Listed are 16 films with (100) faces with their electron affinity and ionisation energy, as calculated in the unnamed plane-wave code with r2SCAN. The structures used here came from an earlier relaxation with PBEsol.

```
crystal            crystal structure                     film  electron affinity (eV)  ionisation energy (eV)
Cs2NF(100)                      Imm2                    7.4 Å                   3.321                    4.28
CuBiTeO(100)                  P4/nmm                    4.0 Å                   3.636                    3.71
CaSb2(100)                      Cmcm                    4.6 Å                   3.740                    3.88
TiWO4(100)                      Imm2                    6.0 Å                   3.882                    3.97
Sn2Pb3Te4Se(100)                I4mm                    8.9 Å                   3.977                    4.61
HfPtGe2(100)                  Pmn2_1                    3.8 Å                   4.119                    4.29
In2CuAgS4(100)                   I-4                    5.6 Å                   4.172                    5.23
PaSbAs(100)                        –   9 Å, As at the surface                   4.174                    4.43
HfSi2Ge2SnN8(100)                  –  14 Å, Hf at the surface                   4.330                    4.35
PdRuGe2(100)                    P2_1                    4.8 Å                   4.556                    4.73
Si2GeC(100)                   Pmn2_1                    6.8 Å                   4.571                    5.05
MgZn4O5(100)                     I-4                   14.4 Å                   4.590                    6.18
ZnBeGeSnP4(100)                  I-4                   10.8 Å                   4.905                    5.01
MnCoF4(100)                        –   10 Å, F at the surface                   4.951                    5.02
TiCrO4(100)                   Pmn2_1                    5.8 Å                   5.548                    6.11
TiCdCu2S4(100)                 I-42m                   10.9 Å                   5.584                    6.46
```

On the whole, a higher ionisation energy went with a larger electron affinity in this table. Against this tendency, In2CuAgS4(100) had a higher ionisation energy than PdRuGe2(100) (5.23 eV and 4.73 eV) but a smaller electron affinity (4.172 eV and 4.556 eV). Cs2NF(100) and CaSb2(100) were a further exception: Cs2NF(100) had the higher ionisation energy (4.28 eV against 3.88 eV), yet its electron affinity was smaller than that of CaSb2(100) (3.321 eV against 3.740 eV). The highest ionisation energy was found for TiCdCu2S4(100), at 6.46 eV. The lowest ionisation energy was that of CuBiTeO(100), at 3.71 eV.